Calculations with PBEsol in VASP were carried out for 14 crystals of space group F222, and the resulting density and volume per atom are collected in the table. The column with the mean atomic mass is derived from the formula, not from the calculated results.

```
crystal       mean atomic mass (u)  density (g/cm³)  volume per atom (Å³)
InAg2Au                        132           12.335                  17.8
TaSiGe                          94           10.288                  15.2
SnPb                           163            9.302                  29.1
Hf3Co4Ni2Si6                    70            8.973                  13.0
ScTaGa2As2                      86            8.592                  16.6
ScNbSn4                        102            7.968                  21.3
HfVSi2Ge2                       72            7.958                  15.0
TiWSi4                          57            7.033                  13.5
GeSn                            96            6.975                  22.8
SrYCo4C4                        46            6.814                  11.2
AlIn2Sb2As                      96            6.636                  24.0
ZrSiGe                          64            6.283                  16.9
Mg2GaIn                         58            4.674                  20.7
ZrTiSi4                         42            4.614                  15.1
```

A higher mean atomic mass mostly goes together with a larger volume per atom in this table. An exception is found for TaSiGe and Mg2GaIn: TaSiGe has the higher mean atomic mass of the two (94 u against 58 u), yet its volume per atom is smaller (15.2 Å³ against 20.7 Å³). A pair with nearly identical mean atomic mass is TiWSi4 and Mg2GaIn, at 57 u and 58 u. Their values of volume per atom, 13.5 Å³ and 20.7 Å³, are quite different.